Values of net spin moment per atom, mean nearest-neighbour distance and Fermi velocity for crystals that contain manganese

We calculated the net spin moment per atom, mean nearest-neighbour distance and Fermi velocity of 12 crystals that contain manganese with PBEsol, using GPAW 26.7.0, and collected the results in this table.

\begin{tabular}{lrrr}
\hline
crystal & net moment per atom (μB) & mean nearest-neighbour distance (Å) & mean Fermi velocity (×10⁵ m/s) \\
\hline
VMnAsP (P3m1) & 0.4 & 2.350 & 2.283 \\
Mn2TeS (R-3m) & 0.0 & 2.531 & 2.306 \\
Mn2AlW (Heusler) & 0.2 & 2.531 & 2.418 \\
MnCo3 (R-3m) & 1.9 & 2.424 & 2.637 \\
MnRu2Si (Heusler) & 0.8 & 2.536 & 2.959 \\
MnFeNiPd (Pmm2) & 1.8 & 2.534 & 3.053 \\
MnCo2Sb (Heusler) & 1.5 & 2.570 & 3.522 \\
MnNiRhSi (F-43m) & 1.0 & 2.514 & 3.534 \\
LaMnZn2 (P4/mmm) & 0.8 & 2.763 & 3.678 \\
MnGa2Si (Heusler) & 0.8 & 2.716 & 3.955 \\
MnAl2 (fluorite) & 0.9 & 2.534 & 4.406 \\
MnAlCu2 (Heusler) & 0.9 & 2.537 & 7.364 \\
\hline
\end{tabular}

At 7.364 ×10⁵ m/s, the Fermi velocity of MnAlCu2 is the highest Fermi velocity here. The lowest Fermi velocity is that of VMnAsP, at 2.283 ×10⁵ m/s. Crystals with a higher Fermi velocity tend to have a larger mean nearest-neighbour distance as well.

Compare MnAl2 with MnCo2Sb. Although the Fermi velocity of MnAl2 is higher (4.406 ×10⁵ m/s against 3.522 ×10⁵ m/s), its mean nearest-neighbour distance is smaller, at 2.534 Å against 2.570 Å. MnNiRhSi breaks the pattern too when set against MnRu2Si. Its Fermi velocity is higher (3.534 ×10⁵ m/s compared with 2.959 ×10⁵ m/s), but the mean nearest-neighbour distance of MnNiRhSi (2.514 Å) is smaller than that of MnRu2Si (2.536 Å). On average, the Fermi velocity is 4.729 ×10⁵ m/s for the 3 crystals that contain aluminium and 3.103 ×10⁵ m/s for the rest.